# Density, lattice parameter c, band gap and volume per atom for crystals of space group I-4 that contain sulfur

For each of 8 crystals of space group I-4 that contain sulfur, the density, lattice parameter c, band gap and volume per atom were calculated using MS2 as implemented in GPAW 26.7.0, and the results are collected in the following table.

```
crystal    density (g/cm³)  c (Å)  band gap (eV)  volume per atom (Å³)
In4SeC2S               5.8  10.75          0.628                  21.2
Ga4SeC2S               5.1   9.98          1.667                  16.8
Al4SeC2S               3.2   9.75          1.771                  15.8
AlGaAg2S4              4.3  10.41          1.800                  21.5
CdSO4                  3.3   7.62          4.007                  17.5
ZnSO4                  3.0   7.46          4.981                  14.9
MgSO4                  2.0   7.59          6.141                  17.1
BeSO4                  2.5   6.92          7.663                  11.7
```

There is a general tendency for the band gap to decrease as the lattice parameter c increases. AlGaAg2S4 and Ga4SeC2S provide a counterexample. The lattice parameter c of AlGaAg2S4 is larger (10.41 Å against 9.98 Å), but the band gap of AlGaAg2S4 is larger (1.800 eV against 1.667 eV). In the series Al4SeC2S 9.75 Å, Ga4SeC2S 9.98 Å, In4SeC2S 10.75 Å, only one element is replaced by the next heavier member of its group, and the lattice parameter c grows with every substitution.